This brief covers 19 crystals of space group Imm2. The Poisson's ratio, volume per atom and density in the table come from my Stillinger-Weber calculations in LAMMPS 22 Jul 2025. Unlike the other columns, the mean atomic mass follows from the formula alone.

| crystal | Poisson's ratio | mean atomic mass (u) | volume per atom (Å³) | density (g/cm³) |
|---|---|---|---|---|
| Zn3Hg2SeS4 | 0.3590 | 80.45 | 22.402 | 5.964 |
| Cd5Te2Se2S | 0.2733 | 100.73 | 29.466 | 5.676 |
| Cd2HgS3 | 0.2658 | 86.93 | 24.934 | 5.790 |
| Cd4HgTe4Se | 0.3052 | 123.96 | 32.658 | 6.303 |
| Zn2HgTe3 | 0.3359 | 119.02 | 30.055 | 6.576 |
| Zn5TeSe2S2 | 0.3391 | 67.66 | 22.835 | 4.920 |
| Zn5Te2Se3 | 0.3151 | 81.90 | 25.026 | 5.434 |
| Cd5TeSe2S2 | 0.2559 | 91.17 | 27.637 | 5.478 |
| Zn3TeSe2 | 0.3067 | 80.28 | 24.741 | 5.388 |
| Cd3TeSeS | 0.2674 | 95.98 | 28.638 | 5.565 |
| Cd5TeSe4 | 0.2663 | 100.55 | 28.858 | 5.786 |
| ZnCd2S3 | 0.2787 | 64.40 | 23.013 | 4.647 |
| Zn2Hg3Te4Se | 0.3394 | 132.19 | 30.353 | 7.232 |
| ZnCd4Se2S3 | 0.2645 | 76.91 | 24.814 | 5.147 |
| Cd2Hg3Te3Se2 | 0.3213 | 136.73 | 31.351 | 7.242 |
| Zn5Hg2Te6Se | 0.3340 | 112.33 | 28.913 | 6.452 |
| ZnHg2Te3 | 0.3431 | 141.56 | 31.814 | 7.389 |
| Hg7Se6S | 0.3381 | 136.43 | 27.690 | 8.182 |
| Zn3Hg2Se5 | 0.3265 | 99.22 | 24.787 | 6.647 |

The highest density in the table belongs to Hg7Se6S, at 8.182 g/cm³, and the lowest to ZnCd2S3, at 4.647 g/cm³. Where the density is higher, the mean atomic mass is usually higher too. Zn3Hg2SeS4 and Cd3TeSeS do not fit the tendency. With 5.964 g/cm³ against 5.565 g/cm³, Zn3Hg2SeS4 has the higher density, while its mean atomic mass of 80.45 u is lower than the 95.98 u of Cd3TeSeS. Cd3TeSeS is the less dense crystal despite its heavier atoms. The reason is its volume per atom, 28.638 Å³ compared with 22.402 Å³ for Zn3Hg2SeS4, which more than offsets the extra mass. Averaged over the 10 crystals that contain mercury, the density is 6.778 g/cm³, against 5.338 g/cm³ for the rest.